Crystals of space group P321 that contain fluorine: band gap on the k-point mesh, lattice parameter a and maximum atomic spin moment

For 17 crystals of space group P321 that contain fluorine, the band gap on the k-point mesh, lattice parameter a and maximum atomic spin moment given here were calculated with PBE+U, using VASP. A gap below 0.1 eV counts as zero. The column for mean atomic mass needs no calculation, since it follows from the chemical formula. Whether each of these crystals can actually be made is not decided by such calculations, and some exist only on paper.

```
crystal     gap on the k-point mesh (eV)  a (Å)  mean atomic mass (u)  max. spin moment of an atom (μB)
Mn2AgF6                             0.10  9.467                  36.9                              4.61
NaMn2F6                             0.30  9.273                  27.4                              4.64
YCoAgF6                             2.73  9.680                  41.1                              2.81
NaTiFeF6                            0.29  9.212                  26.7                              3.80
LiVCuF6                             0.00  8.731                  26.2                              1.75
Li6VMn2F18                          1.70  8.579                  20.2                              2.97
ScCoAgF6                            2.79  9.390                  36.2                              2.81
LiScNiF6                            5.84  8.874                  25.0                              1.85
LiFeCoF6                            2.59  8.768                  26.2                              4.42
LiMnCoF6                            1.11  8.747                  26.1                              3.83
CdFeAgF6                            1.64  9.543                  43.3                              4.43
LiMn2F6                             0.43  8.843                  25.6                              4.63
LiFeNiF6                            3.88  8.696                  26.2                              4.42
LiMnBiF6                            3.88  9.567                  42.8                              4.68
LiVCoF6                             2.41  8.763                  25.6                              2.80
AlCoAgF6                            2.26  9.049                  34.2                              2.81
MnFeAgF6                            1.84  9.312                  37.0                              4.66
```

No clear connection between the maximum atomic spin moment and the band gap on the k-point mesh can be seen among these crystals. A similar maximum atomic spin moment does not mean a similar band gap on the k-point mesh here: Mn2AgF6 and LiMnBiF6 have maximum atomic spin moments of 4.61 μB and 4.68 μB, but band gaps on the k-point mesh of 0.10 eV and 3.88 eV. The band gap on the k-point mesh is largest for LiScNiF6 and smallest for LiVCuF6, with values of 5.84 eV and 0.00 eV.